For 8 crystals of space group R3m that contain bromine we have calculated the lattice parameter c and band gap with r2SCAN+rVV10, using VASP, and the results are collected in the following table. One column stands apart: the mean atomic mass is fixed by the formula and is not a result of the calculations.

| crystal | c (Å) | mean atomic mass (u) | band gap (eV) |
|---|---|---|---|
| Mg2SbBr | 20.294 | 62.6 | 0.0 |
| Mg2BiBr | 20.125 | 84.4 | 0.0 |
| PdBrCl | 16.785 | 73.9 | 0.0 |
| Mg2AsBr | 20.582 | 50.9 | 0.5 |
| MoAsBr | 19.864 | 83.6 | 0.6 |
| Mg2PBr | 20.651 | 39.9 | 0.8 |
| MgZnBrN | 18.352 | 45.9 | 1.7 |
| PbIBr | 19.974 | 138.0 | 2.8 |

For the crystals at hand, the band gap does not follow the mean atomic mass in any recognisable way.